Table: surface energy and ionisation energy for films with (010) faces

The table lists 13 films with (010) faces. For each, the surface energy and ionisation energy come from r2SCAN calculations run in VASP 6.6.1.

<table>
<tr><th>crystal</th><th>crystal structure</th><th>film</th><th>surface energy (J/m²)</th><th>ionisation energy (eV)</th></tr>
<tr><td>Rb2Pd3Se4(010)</td><td>Fddd</td><td>5.5 Å</td><td>0.726</td><td>3.5</td></tr>
<tr><td>Al4SbAs3(010)</td><td>Cm</td><td>10.3 Å</td><td>0.758</td><td>5.4</td></tr>
<tr><td>LaLuO3(010)</td><td>P2_1/m</td><td>5.6 Å</td><td>1.345</td><td>3.9</td></tr>
<tr><td>Sc5GaN6(010)</td><td>C2/m</td><td>9.4 Å</td><td>2.743</td><td>3.7</td></tr>
<tr><td>BaNiF4(010)</td><td>Cmc2_1</td><td>7.2 Å</td><td>0.351</td><td>6.7</td></tr>
<tr><td>ZnAsS(010)</td><td>Pnma</td><td>3.7 Å</td><td>0.344</td><td>5.2</td></tr>
<tr><td>AgSbSe(010)</td><td>Pnma</td><td>4.3 Å</td><td>0.308</td><td>5.1</td></tr>
<tr><td>Si2SnN4(010)</td><td>P2_1/m</td><td>7.6 Å</td><td>2.143</td><td>5.8</td></tr>
<tr><td>Al2GaInSb4(010)</td><td>Cm</td><td>4.4 Å</td><td>0.465</td><td>5.2</td></tr>
<tr><td>Sn2Te5(010)</td><td>C2/m</td><td>8.6 Å</td><td>0.301</td><td>4.9</td></tr>
<tr><td>AlGaO3(010)</td><td>Cc</td><td>8.4 Å</td><td>1.210</td><td>7.4</td></tr>
<tr><td>Al3Ga3Sb2As4(010)</td><td>Cm</td><td>6.3 Å</td><td>0.800</td><td>4.9</td></tr>
<tr><td>AlGaIn4As6(010)</td><td>Cm</td><td>18.9 Å</td><td>0.610</td><td>5.1</td></tr>
</table>

In this table the surface energy and the ionisation energy show no clear relation.